Calculated minimum direct gaps for crystals of space group R3m

Below are calculated values of the minimum direct gaps for 8 crystals of space group R3m. The method throughout was PBE0@PBE, run in GPAW. Before these calculations, all structures were relaxed with r2SCAN+D3(BJ). The mean atomic mass given in the table is simply taken from the formula of each crystal.

```json
[
  {"crystal": "Ga2SeS", "minimum direct gap (eV)": 2.73, "mean atomic mass (u)": 63},
  {"crystal": "CdSnS2", "minimum direct gap (eV)": 1.97, "mean atomic mass (u)": 74},
  {"crystal": "GaInSeS", "minimum direct gap (eV)": 2.16, "mean atomic mass (u)": 74},
  {"crystal": "GaSe", "minimum direct gap (eV)": 2.31, "mean atomic mass (u)": 74},
  {"crystal": "W3MoS8", "minimum direct gap (eV)": 2.86, "mean atomic mass (u)": 75},
  {"crystal": "GaInSe2", "minimum direct gap (eV)": 1.60, "mean atomic mass (u)": 86},
  {"crystal": "In2TeSe", "minimum direct gap (eV)": 1.04, "mean atomic mass (u)": 109},
  {"crystal": "InSbTe2Se", "minimum direct gap (eV)": 0.96, "mean atomic mass (u)": 114}
]
```

Minimum direct gap runs from 0.96 eV for InSbTe2Se up to 2.86 eV for W3MoS8. Taken across the table, the crystals with the higher mean atomic mass mostly show the smaller minimum direct gap. Compare W3MoS8 and CdSnS2. Although W3MoS8 has the higher mean atomic mass (75 u, with 74 u for CdSnS2), its minimum direct gap is larger, at 2.86 eV against 1.97 eV.